The table lists the ionisation energy and electron affinity of 11 films with (10-10) faces, as calculated with PBE in VASP 6.6.1. Before these calculations, the structures were relaxed with PBEsol.

```json
[
  {"crystal": "HgS(10-10)", "crystal structure": "P6_3mc", "film": "10.8 Å", "ionisation energy (eV)": 5.00, "electron affinity (eV)": 4.9},
  {"crystal": "Al2GaInO6(10-10)", "crystal structure": "P-3m1", "film": "11.0 Å", "ionisation energy (eV)": 5.88, "electron affinity (eV)": 4.2},
  {"crystal": "SiGe3(10-10)", "crystal structure": "P6_3mc", "film": "10.3 Å, H-capped", "ionisation energy (eV)": 4.43, "electron affinity (eV)": 3.6},
  {"crystal": "InAs(10-10)", "crystal structure": "wurtzite", "film": "14.9 Å", "ionisation energy (eV)": 4.81, "electron affinity (eV)": 4.4},
  {"crystal": "ZrSiC2(10-10)", "crystal structure": "P6_3mc", "film": "14.3 Å", "ionisation energy (eV)": 3.20, "electron affinity (eV)": 3.0},
  {"crystal": "SiO2(10-10)", "crystal structure": "P3_121", "film": "10.0 Å", "ionisation energy (eV)": 7.81, "electron affinity (eV)": 4.0},
  {"crystal": "Ge(10-10)", "crystal structure": "P6_3/mmc", "film": "10.4 Å, H-capped", "ionisation energy (eV)": 4.29, "electron affinity (eV)": 3.6},
  {"crystal": "MgZnCdTe3(10-10)", "crystal structure": "P6_3mc", "film": "11.6 Å", "ionisation energy (eV)": 5.29, "electron affinity (eV)": 3.7},
  {"crystal": "CdSe(10-10)", "crystal structure": "wurtzite", "film": "7.5 Å", "ionisation energy (eV)": 5.64, "electron affinity (eV)": 4.3},
  {"crystal": "AgCl(10-10)", "crystal structure": "wurtzite", "film": "14.5 Å", "ionisation energy (eV)": 6.36, "electron affinity (eV)": 4.9},
  {"crystal": "Ge3Sn(10-10)", "crystal structure": "P-3m1", "film": "3.6 Å, H-capped", "ionisation energy (eV)": 4.72, "electron affinity (eV)": 3.6}
]
```

In general, the ionisation energy is higher where the electron affinity is larger. One exception is given by HgS(10-10) and SiO2(10-10), with values of electron affinity of 4.9 eV and 4.0 eV and values of ionisation energy of 5.00 eV and 7.81 eV. Here the crystal with the larger electron affinity, HgS(10-10), has the lower ionisation energy. The highest ionisation energy in the table is found for SiO2(10-10) (7.81 eV), the lowest for ZrSiC2(10-10) (3.20 eV).